## Crystals that contain lead: calculated band gaps

Using VASP 6.6.1 with LAK, we obtained the band gaps of 8 crystals that contain lead, listed below. Before the calculations, the structures were relaxed using PBEsol. Mean atomic masses are taken from the chemical formulas rather than from the calculations.

| crystal | structure | band gap (eV) | mean atomic mass (u) |
|---|---|---|---|
| PbZrO3 | cubic perovskite | 3.032 | 69.3 |
| SrZr2Nb2Pb2O12 | R-3m | 2.838 | 55.9 |
| ZrTi2Pb3O9 | P4/mmm | 2.185 | 63.5 |
| Ti2Pb3O7 | I4/mmm | 2.027 | 69.1 |
| Pb3Te2Se | I4/mmm | 0.836 | 159.3 |
| BaGe2PbO6 | P4/mmm | 0.161 | 58.6 |
| Li6ScPb | R-3m | 0.000 | 36.7 |
| CrPb2 | P6_422 | 0.000 | 155.5 |

Here the mean atomic mass and the band gap appear largely unrelated. The 3 crystals that contain zirconium have a mean band gap of 2.685 eV, compared with 0.605 eV for the rest.